## Density of states near the Fermi level and work function of films with (010) faces that contain silicon

This page collects calculated density of states near the Fermi level and work function for 9 films with (010) faces that contain silicon. The calculations used LDA in SIESTA 5.4.2. All calculations start from structures relaxed with r2SCAN.

| crystal | crystal structure | film | DOS within 0.2 eV of the Fermi level (states/eV per atom) | work function (eV) |
|---|---|---|---|---|
| CoPtSiGe(010) | Pmc2_1 | 6.0 Å | 0.56 | 4.77 |
| NiPtSiGe(010) | P2_1/m | 3.5 Å | 0.39 | 4.77 |
| NiPt3Si4(010) | P2_1/m | 8.8 Å | 0.37 | 4.99 |
| NiSi(010) | Pmmn | 13.1 Å | 0.32 | 4.86 |
| TiTaSi4(010) | Amm2 | 3.5 Å | 0.87 | 4.70 |
| CoPtSi2(010) | Pmc2_1 | 11.8 Å | 0.32 | 4.87 |
| PdPtSi2(010) | Pmc2_1 | 6.0 Å | 0.48 | 5.04 |
| Ni2SiGe(010) | Pmc2_1 | 5.6 Å | 0.64 | 4.42 |
| PtIrSiGe(010) | Pmn2_1 | 11.0 Å | 0.56 | 4.86 |

On the whole, the density of states near the Fermi level is lower in crystals whose work function is larger. PdPtSi2(010) and NiSi(010) go against this tendency. PdPtSi2(010) has the larger work function (5.04 eV against 4.86 eV), but its density of states near the Fermi level is higher (0.48 states/eV per atom against 0.32 states/eV per atom). Likewise, PtIrSiGe(010) and NiPtSiGe(010) do not follow the tendency. The work function is larger for PtIrSiGe(010) (4.86 eV) than for NiPtSiGe(010) (4.77 eV). The density of states near the Fermi level of PtIrSiGe(010) is nonetheless higher (0.56 states/eV per atom vs. 0.39 states/eV per atom). The 6 crystals that contain platinum have a mean work function of 4.88 eV. The others average 4.66 eV.